# Films with (10-11) faces and their calculated electron affinity, minimum direct gap, surface energy and ionisation energy

The table below gives the electron affinity, minimum direct gap, surface energy and ionisation energy of 15 films with (10-11) faces. I calculated all values with PBE in VASP.

| crystal | crystal structure | film | electron affinity (eV) | minimum direct gap (eV) | surface energy (J/m²) | ionisation energy (eV) |
|---|---|---|---|---|---|---|
| In2O3(10-11) | R-3c | 6.9 Å | 6.22 | 1.62 | 0.81 | 7.8 |
| LiNbO3(10-11) | R-3 | 8.7 Å | 3.67 | 3.73 | 0.64 | 7.3 |
| Al2O3(10-11) | R-3c | 9.9 Å | 3.47 | 3.65 | 2.06 | 7.1 |
| NaNbO3(10-11) | R-3 | 13.4 Å | 2.67 | 3.96 | 0.57 | 6.5 |
| NaSbO3(10-11) | R-3 | 13.5 Å | 4.52 | 1.81 | 0.92 | 6.3 |
| In2S3(10-11) | R-3c | 5.5 Å | 4.71 | 1.45 | 0.27 | 6.1 |
| Li6TeO6(10-11) | R-3 | 15.0 Å | 2.21 | 2.71 | 0.47 | 4.9 |
| CaZn2As2(10-11) | P-3m1 | 9.7 Å | 3.88 | 0.77 | 0.69 | 4.7 |
| CaZn2Sb2(10-11) | P-3m1 | 6.9 Å | 3.70 | 0.81 | 0.27 | 4.3 |
| BaCd2Sb2(10-11) | P-3m1 | 3.7 Å | 3.26 | 1.00 | 0.32 | 3.9 |
| Li2SnN2(10-11) | P-3m1 | 7.6 Å | 2.66 | 1.41 | 0.72 | 3.9 |
| BaCd2As2(10-11) | P-3m1 | 7.1 Å | 2.97 | 0.71 | 0.30 | 3.7 |
| MgAl2C2(10-11) | P-3m1 | 5.2 Å | 2.36 | 1.53 | 1.43 | 3.6 |
| Li2HfN2(10-11) | P-3m1 | 10.0 Å | 2.28 | 1.28 | 2.21 | 3.4 |
| Rb2O(10-11) | R-3m | 18.2 Å | 1.48 | 0.32 | 0.16 | 1.8 |

NaNbO3(10-11) has the largest minimum direct gap in the table, at 3.96 eV, while Rb2O(10-11) has the smallest, at 0.32 eV. Crystals with a larger minimum direct gap mostly have a higher ionisation energy as well. MgAl2C2(10-11) does not fit this tendency: its minimum direct gap is larger than that of CaZn2As2(10-11) (1.53 eV against 0.77 eV), yet its ionisation energy is lower (3.6 eV against 4.7 eV). Another case I found runs against the trend as well. For NaNbO3(10-11) the minimum direct gap is 3.96 eV and for In2O3(10-11) it is 1.62 eV, so NaNbO3(10-11) has the larger minimum direct gap. Even so, the ionisation energy of NaNbO3(10-11), 6.5 eV, is lower than that of In2O3(10-11), 7.8 eV.